# Crystals of two elements: density of states near the Fermi level, Fermi velocity and degree of spin polarisation near the Fermi level

For 10 crystals of two elements, we calculated the density of states near the Fermi level, Fermi velocity and degree of spin polarisation near the Fermi level with AM05, running SIESTA. Here is what came out. For the geometry, we relied on structures relaxed earlier with PBEsol. Unlike the other columns, the mean atomic mass comes straight from the formula rather than from the calculations.

```
crystal    structure  DOS within 0.2 eV of the Fermi level (states/eV per atom)  mean Fermi velocity (×10⁵ m/s)  mean atomic mass (u)  degree of spin polarisation (%)
CoPt            Pmma                                                      1.037                             3.1                   127                            60.17
CoAg         WC type                                                      1.262                             2.8                    83                            75.35
MnSe       NiAs type                                                      0.726                             3.5                    67                             4.14
CoGe       CsCl type                                                      0.867                             3.0                    66                            47.31
FeAs       rock salt                                                      1.552                             2.9                    65                            64.61
CoCu            C2/m                                                      0.847                             3.0                    61                            60.08
FeSi     zinc blende                                                      1.535                             2.0                    42                            67.96
FeSi       rock salt                                                      1.413                             2.5                    42                            57.62
Al2Co          P-3m1                                                      0.636                             4.4                    38                             1.91
Al3Co           R-3m                                                      0.529                             4.8                    35                            16.15
```

Of the crystals in the table, CoAg has the highest degree of spin polarisation near the Fermi level, at 75.35 %, and Al2Co the lowest, at 1.91 %. As a rough rule here, the higher the degree of spin polarisation near the Fermi level, the higher the density of states near the Fermi level. Compare CoPt with FeSi (rock salt). The degree of spin polarisation near the Fermi level is higher for CoPt (60.17 % against 57.62 %), but the density of states near the Fermi level of CoPt is lower (1.037 states/eV per atom against 1.413 states/eV per atom).